# Table of minimum direct gaps for crystals that contain oxygen

In VASP 6.6.1, we ran PW91 calculations on 13 crystals that contain oxygen. The table holds the resulting minimum direct gaps. The crystal structures were relaxed beforehand with PBEsol, a different method from the one used for these calculations. The column with the mean atomic mass was not calculated in the simulations but taken from the formula of each crystal.

| crystal | mean atomic mass (u) | minimum direct gap (eV) |
|---|---|---|
| BeO (wurtzite) | 12.5 | 7.7 |
| SiO2 (P3_221) | 20.0 | 6.1 |
| HfSiO4 (I4_1/amd) | 45.1 | 5.8 |
| ScAlO3 (R3c) | 24.0 | 4.9 |
| LiAlO2 (P4_12_12) | 16.5 | 4.8 |
| Sc2O3 (C2/m) | 27.6 | 4.0 |
| Si2SnO6 (C222) | 30.1 | 3.4 |
| CaTeO4 (P6_222) | 38.6 | 2.4 |
| NbVO5 (Cm) | 32.0 | 2.0 |
| GaInO3 (R-3) | 46.5 | 2.0 |
| Ga2CuAgO4 (P-6m2) | 46.9 | 1.2 |
| ZnRh2O4 (spinel) | 47.9 | 0.9 |
| Au8SO3 (P-42m) | 138.0 | 0.5 |

Of all crystals in the table, BeO has the largest minimum direct gap (7.7 eV), and Au8SO3 has the smallest minimum direct gap (0.5 eV). Crystals with a higher mean atomic mass tend to have a smaller minimum direct gap. HfSiO4 and Sc2O3 go against this tendency. The mean atomic mass is 45.1 u for HfSiO4 and 27.6 u for Sc2O3, so it is higher for HfSiO4, but the minimum direct gap of HfSiO4 is larger: 5.8 eV compared with 4.0 eV. On average, the minimum direct gap is 5.1 eV for the 3 crystals that contain silicon. For the remaining crystals it is 3.0 eV.